Crystals of space group I2_12_12_1 that contain arsenic: band gap, lattice parameter c and volume per atom

The table lists the band gap, lattice parameter c and volume per atom of 6 crystals of space group I2_12_12_1 that contain arsenic. All values were calculated with mBEEF in VASP 6.6.1.

```
crystal	band gap (eV)	c (Å)	volume per atom (Å³)
MgSiAsP	1.862	10.48	21.909
CaSiAsP	1.754	8.30	23.192
CdSiAsP	1.748	10.72	22.503
ZnSiAsP	1.662	10.70	20.122
MgSiSbAs	1.276	11.33	26.503
CdSiSbAs	0.620	11.51	26.913
```

CdSiSbAs has the largest lattice parameter c of the table, 11.51 Å. CaSiAsP has the smallest, 8.30 Å. The band gap and the lattice parameter c tend to move in opposite directions. This holds for most entries. MgSiAsP does not fit this pattern when set beside CaSiAsP. Its band gap is larger, 1.862 eV against 1.754 eV. Its lattice parameter c is larger, 10.48 Å against 8.30 Å. A similar band gap does not imply a similar lattice parameter c. CaSiAsP has 1.754 eV and CdSiAsP has 1.748 eV. The lattice parameters c are 8.30 Å and 10.72 Å.